**Calculated maximum shift of a host atom and defect formation energy for nitrogen interstitials**

This page collects calculated values of maximum shift of a host atom and defect formation energy for 10 nitrogen interstitials. All calculations were carried out in Quantum ESPRESSO with PBEsol.

| crystal | crystal structure | defect | max. shift of a host atom (Å) | defect formation energy (eV) |
|---|---|---|---|---|
| Al2PN | R3m | N interstitial, −1.5% biaxial strain in the (0001) plane, cell of 29 atoms | 1.048 | -0.27 |
| HfN | rock salt | N interstitial, cell of 33 atoms | 0.316 | 6.98 |
| Ti3Al | P6_3/mmc | N interstitial, cell of 25 atoms | 0.051 | -4.03 |
| YSc2Al3N6 | C2 | N interstitial, cell of 37 atoms | 0.650 | 1.71 |
| ZnGeN2 | P3m1 | N interstitial, cell of 37 atoms | 0.783 | 3.18 |
| Hf | hcp | N interstitial, cell of 37 atoms | 0.024 | -4.30 |
| HfTiN2 | P4/mmm | N interstitial, cell of 33 atoms | 0.672 | 2.29 |
| InN | rock salt | N interstitial, cell of 33 atoms | 0.639 | 2.62 |
| PdPtSiGe | Pmn2_1 | N interstitial, cell of 33 atoms | 0.590 | 1.92 |
| Ir | fcc | N interstitial, cell of 28 atoms | 0.205 | 3.39 |

Within this table, knowing the maximum shift of a host atom of a crystal gives little indication of its defect formation energy. Averaged over the 6 crystals that contain nitrogen, the defect formation energy is 2.75 eV. The remaining crystals average -0.76 eV.